**Data memo: density, isotopically pure lattice thermal conductivity at 300 K and lattice parameter a of crystals of space group P-3m1**

Scope: 7 crystals of space group P-3m1. Quantities: density, isotopically pure lattice thermal conductivity at 300 K and lattice parameter a. Method: PET-MAD-S 1.6+D3(BJ), run in UPET. No calculation is needed for the mean atomic mass, which follows from the formula.

| crystal | density (g/cm³) | lattice thermal conductivity at 300 K, single isotopes (W/(m K)) | mean atomic mass (u) | a (Å) |
|---|---|---|---|---|
| BS | 2.6 | 154.6 | 21.44 | 3.0697 |
| BeS | 2.2 | 59.8 | 20.54 | 3.4658 |
| BeSe | 4.0 | 43.5 | 43.99 | 3.6425 |
| BeTe | 4.9 | 18.9 | 68.31 | 3.9403 |
| CaZn2P2 | 4.2 | 7.7 | 46.56 | 3.9873 |
| BaMg2P2 | 3.3 | 7.1 | 49.58 | 4.3373 |
| BaMg2As2 | 4.2 | 6.5 | 67.16 | 4.4559 |

The isotopically pure lattice thermal conductivity at 300 K ranges from 6.5 W/(m K) for BaMg2As2 to 154.6 W/(m K) for BS. The ordering by isotopically pure lattice thermal conductivity at 300 K is the exact reverse of the ordering by lattice parameter a. The series BeS 59.8 W/(m K), BeSe 43.5 W/(m K), BeTe 18.9 W/(m K) replaces one element by the next one down its group. The isotopically pure lattice thermal conductivity at 300 K decreases at every step.